**Calculated reflectance at 589 nm and extinction coefficient at 589 nm of crystals of two elements**

We report the reflectance at 589 nm and extinction coefficient at 589 nm of 11 crystals of two elements. Every value results from a calculation with PBEsol in VASP.

| crystal | reflectance at 589 nm (%) | extinction coefficient at 589 nm |
|---|---|---|
| Pd3Sn (Cu3Au type) | 68 | 4.8 |
| Sb2Te3 (I4_1md) | 60 | 3.8 |
| Nb3Si (Pm-3n) | 59 | 3.7 |
| IrPb (NiAs type) | 57 | 3.3 |
| GaIr (Pnma) | 55 | 3.3 |
| CuAg (P4/mmm) | 75 | 3.2 |
| Ta2Cu3 (P4/nmm) | 53 | 3.0 |
| HgS (P6_3/mmc) | 27 | 0.9 |
| CdO (rock salt) | 23 | 0.6 |
| In2S3 (Cc) | 25 | 0.2 |
| Al2Te3 (I4_1md) | 29 | 0.1 |

Pd3Sn has the highest extinction coefficient at 589 nm in the table (4.8), and Al2Te3 has the lowest extinction coefficient at 589 nm (0.1). A higher extinction coefficient at 589 nm mostly goes with a higher reflectance at 589 nm in this set. One exception is Nb3Si: its extinction coefficient at 589 nm is higher than that of CuAg (3.7 against 3.2), yet its reflectance at 589 nm is lower (59 % against 75 %). CdO and Al2Te3 form another exception. CdO has the higher extinction coefficient at 589 nm (0.6 versus 0.1), yet its reflectance at 589 nm is lower (23 % versus 29 %).